## Computed density of states near the Fermi level and change in volume per atom of selected point defects in crystals that contain aluminium

The following values of the density of states near the Fermi level and change in volume per atom refer to 10 point defects in crystals that contain aluminium and were obtained from rev-vdW-DF2 calculations performed with CP2K.

| crystal | crystal structure | defect | DOS within 0.4 eV of the Fermi level (states/eV per atom) | change in volume (%) |
|---|---|---|---|---|
| Al5Mo | R-3c | 25% W | 0.250 | −0.08 |
| Zr2AlAsTe2 | P-4m2 | 25% Ge | 0.278 | −0.14 |
| Al2Ir | P4/mmm | Sn-doped, cell of 24 atoms | 0.328 | 0.32 |
| TiNbAlC | P-3m1 | 25% Hf | 0.349 | 2.16 |
| ZrAlMoN3 | I4mm | 16.7% S | 0.372 | 8.41 |
| Al2PtRu | Heusler | 25% Ga | 0.390 | 1.01 |
| Al3Ni2Pt | Cmmm | 8.33% Ga | 0.393 | 0.19 |
| Al3In | I4/mmm | Cd-doped, cell of 32 atoms | 0.434 | 1.35 |
| ZrTiAl2Sb2 | F222 | 8.33% As | 0.470 | −1.16 |
| AlRu | CsCl type | 6.25% Nb | 0.696 | 1.23 |

The density of states near the Fermi level ranges from 0.250 states/eV per atom for Al5Mo with 25% W to 0.696 states/eV per atom for AlRu with 6.25% Nb. The values of the density of states near the Fermi level and of the change in volume per atom appear largely unrelated in the present selection.